Status of the electron affinity, ionisation energy and minimum direct gap calculations for films that contain arsenic

In this round I calculated electron affinity, ionisation energy and minimum direct gap for 7 films that contain arsenic using PySCF 2.15.1 with PBE+D3(BJ), and I list the values here. The crystal structures used here had already been relaxed with PBE before I ran these calculations.

| crystal | crystal structure | film | electron affinity (eV) | ionisation energy (eV) | minimum direct gap (eV) |
|---|---|---|---|---|---|
| Al3SbAs2(010) | Imm2 | 18.8 Å | 4.3 | 4.896 | 1.20 |
| In2SbAs(100) | Pmn2_1 | 4.5 Å | 3.6 | 4.899 | 1.43 |
| Al5SbAs3P(010) | Imm2 | 4.1 Å | 3.6 | 4.989 | 1.46 |
| Al5As4P(11-20) | R3m | 8.0 Å | 4.3 | 5.526 | 1.48 |
| Al6As5P(010) | Cm | 18.1 Å | 4.2 | 5.256 | 1.56 |
| AlAs(10-10) | wurtzite | 10.5 Å | 3.6 | 5.242 | 1.75 |
| Al2GaAsP2(11-20) | P3m1 | 3.9 Å | 3.8 | 5.938 | 2.18 |

Broadly, a crystal with a higher ionisation energy also has a larger minimum direct gap in these results. I note an exception in Al5As4P(11-20) compared with AlAs(10-10): its ionisation energy is higher (5.526 eV versus 5.242 eV), while its minimum direct gap is smaller (1.48 eV versus 1.75 eV).